Crystals that contain antimony: Young's modulus and formation energy

The table lists the Young's modulus and formation energy of 10 crystals that contain antimony. All values were calculated with PET-OMat-S+D3(BJ) in UPET 0.3.1.

| crystal | structure | Young's modulus (GPa) | formation energy (eV/atom) |
|---|---|---|---|
| BiSbTeSe2 | P2/m | 46.91 | −0.2538 |
| AlGaInSbAs2 | Pm | 75.10 | −0.1722 |
| Ga12BiSb2As3P6 | P1 | 92.45 | −0.2211 |
| Al3Ga3Sb2As4 | Cm | 90.60 | −0.2408 |
| Al3Ga3Sb3As2P | P31c | 81.56 | −0.2042 |
| ScBi2SbTe3S3 | Cm | 45.21 | −0.6079 |
| Bi4SbAs3Te6Se6 | Pm | 52.49 | −0.2131 |
| In3SbAs2 | Cm | 57.39 | −0.1090 |
| Bi3SbTe6 | R-3m | 44.37 | −0.1994 |
| Bi7SbTe12 | R3m | 46.37 | −0.2116 |

Of all crystals listed, Ga12BiSb2As3P6 has the highest Young's modulus (92.45 GPa). Bi3SbTe6 has the lowest Young's modulus (44.37 GPa). The data give no sign of a systematic connection between Young's modulus and formation energy. Whether every crystal listed here can be made is not shown by these calculations. Some are known only on paper.